### Computed values of density and mean nearest-neighbour distance for crystals of space group Cmmm that contain sulfur

We start with 14 crystals of space group Cmmm that contain sulfur. Their density and mean nearest-neighbour distance were calculated with PBE in the unnamed code, and the table shows the results. The column with the mean atomic mass follows from the formula alone, not from the calculations.

\begin{tabular}{lrrr}
\hline
crystal & density (g/cm³) & mean atomic mass (u) & mean nearest-neighbour distance (Å) \\
\hline
S & 3.10 & 32.1 & 2.5685 \\
Cr2SO9 & 3.27 & 23.3 & 1.7115 \\
ZrTi3S8 & 3.28 & 40.9 & 2.3917 \\
Nb2S5 & 3.31 & 49.4 & 2.3973 \\
WMoS6 & 3.49 & 59.0 & 2.3181 \\
Ti3MoS8 & 3.52 & 41.3 & 2.3693 \\
W2MoS9 & 3.71 & 62.7 & 2.3422 \\
Te2SO9 & 4.38 & 35.9 & 1.8008 \\
Re2SO9 & 5.44 & 45.7 & 1.8597 \\
VWS4 & 5.54 & 60.5 & 2.3521 \\
BiSbS2O2 & 6.04 & 71.1 & 2.3220 \\
ZnPt3S6 & 7.47 & 84.3 & 2.3747 \\
Pb4SeS3 & 7.48 & 125.5 & 3.0122 \\
TaSO & 8.13 & 76.3 & 2.1909 \\
\hline
\end{tabular}

Of all the crystals in the table, TaSO has the highest density, at 8.13 g/cm³, and S the lowest density, at 3.10 g/cm³. The mean atomic mass follows the density fairly well here. In most pairs of crystals, the one with the higher density also has the higher mean atomic mass.

One exception is worth pointing out: Te2SO9 has a higher density than Nb2S5 (4.38 g/cm³ against 3.31 g/cm³), but its mean atomic mass is lower, 35.9 u compared with 49.4 u. At first sight it may seem odd that Nb2S5 is less dense than Te2SO9 even though its atoms are heavier. The explanation is that they take up more room, 24.84 Å³ per atom against 13.61 Å³, and density is the mean atomic mass divided by the volume per atom. Taking the mean density of the 3 crystals that contain molybdenum gives 3.57 g/cm³, and the same mean for all the others gives 5.22 g/cm³.